I calculated the effective electron mass and band gap of 7 crystals of three elements with PBEsol, using FLEUR, and the values are collected in the table below. The crystal structures I started from were relaxed with r2SCAN. The mean atomic mass is not something I calculated. It follows directly from the formula.

\begin{tabular}{lrrr}
\hline
crystal & electron mass (mₑ) & mean atomic mass (u) & band gap (eV) \\
\hline
LuInN2 (I4\_1/amd) & 0.133 & 79.45 & 1.072 \\
Ca3Mg3N4 (C2) & 0.161 & 24.92 & 0.739 \\
Tl2TeS4 (I4/m) & 0.338 & 94.94 & 0.858 \\
HfGaAu (half-Heusler) & 0.365 & 148.39 & 0.561 \\
LaTeCl (P4/nmm) & 0.428 & 100.65 & 0.585 \\
Rb2SiF6 (Fm-3m) & 0.528 & 34.78 & 7.308 \\
ScAlO3 (P4/mbm) & 0.774 & 23.99 & 2.196 \\
\hline
\end{tabular}

Of all the crystals here, Rb2SiF6 has the largest band gap, 7.308 eV, and HfGaAu the smallest band gap, 0.561 eV. I see a general trend: a larger band gap usually comes with a lower mean atomic mass. One case that goes against this is LuInN2 and Ca3Mg3N4: LuInN2 has the larger band gap of the two (1.072 eV against 0.739 eV), yet its mean atomic mass of 79.45 u is higher than the 24.92 u of Ca3Mg3N4.

The band gaps here are from PBEsol, which usually gives smaller values than measurements.